Summary of transverse speed of sound, longitudinal speed of sound and Poisson's ratio for crystals that contain iridium

For 18 crystals that contain iridium, the transverse speed of sound, longitudinal speed of sound and Poisson's ratio were calculated with SevenNet-l3i5, using SevenNet. The results are given in the table below.

| crystal | structure | transverse speed of sound (km/s) | longitudinal speed of sound (km/s) | Poisson's ratio |
|---|---|---|---|---|
| Ni2Pt7Ir | Cm | 1.878 | 3.632 | 0.3177 |
| SrTiGaIr | F-43m | 1.852 | 4.176 | 0.3777 |
| PtIrSi | half-Heusler | 1.770 | 4.448 | 0.4059 |
| CoCuAgIr | P3m1 | 2.221 | 4.528 | 0.3415 |
| CoIrSiGe | P2_1 | 2.045 | 4.540 | 0.3727 |
| Co2AgIr | Pmmm | 2.419 | 4.559 | 0.3041 |
| Al3NiPtIr | P4mm | 1.585 | 4.579 | 0.4319 |
| Zr3Mn3Ir3Si2Ge | Imm2 | 1.780 | 4.594 | 0.4117 |
| Zr3Al3PdIr2 | P-62m | 1.710 | 4.618 | 0.4205 |
| TaCuIr2 | P4/mmm | 2.092 | 4.652 | 0.3732 |
| FeIr3 | Cu3Au type | 2.713 | 4.987 | 0.2897 |
| AlCuIrRu | P4mm | 2.325 | 5.026 | 0.3638 |
| NbRhIr2 | P4/mmm | 2.360 | 5.051 | 0.3604 |
| Ca2Ir2SO5 | Cm | 2.642 | 5.074 | 0.3141 |
| ZrIr3B2 | P6/mmm | 2.307 | 5.116 | 0.3723 |
| CoRhIr2 | C2/m | 2.571 | 5.135 | 0.3328 |
| SrCaIr2O6 | Amm2 | 2.719 | 5.269 | 0.3186 |
| IrWO5 | Amm2 | 2.833 | 5.882 | 0.3489 |

- The longitudinal speed of sound ranges from 3.632 km/s for Ni2Pt7Ir to 5.882 km/s for IrWO5.
- The longitudinal speed of sound and the transverse speed of sound mostly move in the same direction. A crystal with a higher longitudinal speed of sound usually also has a higher transverse speed of sound.
- One exception: Al3NiPtIr has a higher longitudinal speed of sound than Ni2Pt7Ir (4.579 km/s against 3.632 km/s), while the transverse speed of sound of Al3NiPtIr is lower (1.585 km/s against 1.878 km/s).
- A further exception appears for Zr3Al3PdIr2 and CoCuAgIr. Although the longitudinal speed of sound of Zr3Al3PdIr2 (4.618 km/s) is higher than that of CoCuAgIr (4.528 km/s), the transverse speed of sound of Zr3Al3PdIr2, 1.710 km/s, is lower than the 2.221 km/s found for CoCuAgIr.
- Taking the 3 crystals that contain oxygen as one group, their mean longitudinal speed of sound is 5.408 km/s. The remaining crystals have a mean of 4.643 km/s.
- Although Co2AgIr and Zr3Al3PdIr2 share almost the same longitudinal speed of sound (4.559 km/s against 4.618 km/s), the transverse speed of sound of Co2AgIr is 2.419 km/s and that of Zr3Al3PdIr2 is 1.710 km/s.